# Results for crystals of space group P4/nmm that contain bromine: density, lattice parameter c and mean nearest-neighbour distance

Calculated values of density, lattice parameter c and mean nearest-neighbour distance are reported here for 7 crystals of space group P4/nmm that contain bromine. All calculations used MACE-MPA-0 as implemented in MACE.

| crystal | density (g/cm³) | c (Å) | mean nearest-neighbour distance (Å) |
|---|---|---|---|
| PbBrF | 7.1 | 8.1470 | 2.790 |
| NdBrO | 6.4 | 7.3273 | 2.670 |
| BaBrF | 4.9 | 7.5133 | 2.955 |
| BaHBr | 4.7 | 7.5877 | 2.920 |
| BaBrCl | 4.1 | 8.2669 | 3.189 |
| RbCuAgBr4 | 3.8 | 9.3494 | 2.721 |
| RbKSeBr6 | 3.6 | 10.8025 | 2.874 |

RbKSeBr6 has the largest lattice parameter c, at 10.8025 Å. NdBrO has the smallest, at 7.3273 Å. The data show a tendency for density to decrease as lattice parameter c increases: entries with a larger lattice parameter c mostly have a lower density. PbBrF and BaBrF do not follow this tendency. PbBrF has the larger lattice parameter c (8.1470 Å against 7.5133 Å), but its density is higher (7.1 g/cm³ against 4.9 g/cm³). PbBrF and BaBrCl have nearly the same lattice parameter c (8.1470 Å and 8.2669 Å) but clearly different densities (7.1 g/cm³ and 4.1 g/cm³). The 3 crystals that contain barium have a mean lattice parameter c of 7.7893 Å. For the others the mean is 8.9065 Å.